What follows are the calculated volumes per atom of 13 crystals of space group P4_2/mmc. The method was r2SCAN, and the program was the unnamed code. Unlike the other columns, the mean atomic mass is not a calculated value. It is read off the formula.

| crystal | mean atomic mass (u) | volume per atom (Å³) |
|---|---|---|
| AgPbAs | 130 | 28.488 |
| PtTe | 161 | 26.578 |
| LiAuSb | 109 | 22.262 |
| PtSe | 137 | 21.648 |
| PtS | 114 | 18.669 |
| LiAg2Sn | 85 | 18.336 |
| LiAgS | 49 | 18.074 |
| NaO | 19 | 15.969 |
| TiPtMo2 | 109 | 15.564 |
| AgO | 62 | 14.518 |
| PtO | 106 | 12.882 |
| LaNbAlPbO6 | 56 | 12.151 |
| MnO | 35 | 11.683 |

There is a clear tendency here. The mean atomic mass is usually higher when the volume per atom is larger. LiAgS and PtO break the pattern. The volume per atom of LiAgS, 18.074 Å³, is larger than the 12.882 Å³ of PtO. Even so, its mean atomic mass is lower: 49 u against 106 u.